The table below lists the ionisation energy and band gap of 13 films with (11-20) faces, all calculated with LDA in SIESTA 5.4.2. Before these calculations, the structures had already been relaxed with PBEsol.

| crystal | crystal structure | film | ionisation energy (eV) | band gap (eV) |
|---|---|---|---|---|
| MgZn2CdO4(11-20) | P3m1 | 5.0 Å | 5.668 | 1.4 |
| In2AsP(11-20) | R3m | 6.3 Å | 5.158 | 0.5 |
| MgCd3Te4(11-20) | R3m | 4.6 Å | 5.623 | 2.4 |
| Mg2TeS(11-20) | P3m1 | 10.7 Å | 5.703 | 2.4 |
| ZnSiN2(11-20) | R3m | 6.1 Å | 5.847 | 1.6 |
| Si3SnC4(11-20) | P3m1 | 6.4 Å | 5.391 | 0.7 |
| Si3Ge2Sn(11-20) | P3m1 | 8.1 Å, H-capped | 4.694 | 1.2 |
| Ge(11-20) | P6_3/mmc | 10.0 Å, H-capped | 4.526 | 1.1 |
| InN(11-20) | wurtzite | 5.3 Å | 5.423 | 0.4 |
| Al2O3(11-20) | R3m | 9.1 Å | 7.057 | 3.3 |
| GaAlP2(11-20) | P3m1 | 5.8 Å | 5.725 | 1.1 |
| MgGeO3(11-20) | R-3 | 9.9 Å | 7.134 | 2.5 |
| Zn2Cd3Se2S3(11-20) | R3m | 4.1 Å | 6.192 | 2.4 |

Among these crystals, InN(11-20) has the smallest band gap, 0.4 eV, while Al2O3(11-20) has the largest band gap, 3.3 eV. A larger band gap is usually found in the crystals with a higher ionisation energy, although not in every case. Compare InN(11-20) with Ge(11-20). Although InN(11-20) has a higher ionisation energy (5.423 eV versus 4.526 eV), its band gap is smaller (0.4 eV versus 1.1 eV). Averaged over the 3 crystals that contain oxygen, the band gap is 2.4 eV. For the remaining crystals the average is 1.4 eV. A similar ionisation energy does not mean a similar band gap. Mg2TeS(11-20) and GaAlP2(11-20) have 5.703 eV and 5.725 eV for the ionisation energy, but 2.4 eV and 1.1 eV for the band gap.